This table gives the elastic constant C12, minimum optical phonon frequency and basal-plane lattice thermal conductivity at 300 K of 7 crystals of space group P3m1 that contain phosphorus, as obtained from PBEsol calculations carried out in the unnamed plane-wave code.

| crystal | C12 (GPa) | min. optical phonon at Γ (cm⁻¹) | basal-plane lattice thermal conductivity at 300 K (W/(m K)) |
|---|---|---|---|
| In6Sb2AsP3 | 39.9 | 24.12 | 9.7 |
| In6SbAs3P2 | 42.2 | 25.31 | 10.3 |
| In6SbP5 | 45.8 | 25.94 | 13.4 |
| Al2Ga4Sb3P3 | 38.8 | 33.17 | 16.4 |
| Ga6SbP5 | 50.0 | 35.62 | 29.0 |
| AlGa5As2P4 | 42.9 | 41.28 | 28.6 |
| Al6SbP5 | 54.6 | 41.41 | 32.7 |

The elastic constant C12 ranges from 38.8 GPa for Al2Ga4Sb3P3 to 54.6 GPa for Al6SbP5. Looking down the table, one sees that the elastic constant C12 mostly follows the basal-plane lattice thermal conductivity at 300 K: crystals with a higher basal-plane lattice thermal conductivity at 300 K usually have a higher elastic constant C12. Al2Ga4Sb3P3 is an exception to this trend: its basal-plane lattice thermal conductivity at 300 K is higher than that of In6SbAs3P2 (16.4 W/(m K) against 10.3 W/(m K)), yet its elastic constant C12 is lower (38.8 GPa against 42.2 GPa).